Here are 6 crystals of three elements with their band gap and effective hole mass, all calculated with LDA in CP2K. The structures come from an earlier relaxation with rVV10, not with the method used here.

```
crystal  structure  band gap (eV)  hole mass (mₑ)
Pb2SeS        Amm2           0.67             0.2
B6SbN5         R32           0.74             0.3
B6PN5          R32           1.71             0.5
SnPb5O6         Pm           0.75             1.5
GePbO2      P4/nmm           1.12             1.8
H3CCl       P2_1/c           5.13             2.9
```

On the whole, the effective hole mass rises with the band gap: where the band gap is larger, the effective hole mass tends to be larger too. Compare B6PN5 with SnPb5O6. The band gap is 1.71 eV for B6PN5 and 0.75 eV for SnPb5O6. The effective hole mass is 0.5 mₑ and 1.5 mₑ. So B6PN5 has the larger band gap and yet the smaller effective hole mass. The mean band gap is 0.85 eV among the crystals that contain lead (there are 3) and 2.53 eV among the others. Nearly the same band gap, 0.74 eV for B6SbN5 and 0.75 eV for SnPb5O6, comes here with clearly different values of effective hole mass: 0.3 mₑ and 1.5 mₑ. With LDA, calculated band gaps are usually below the measured ones.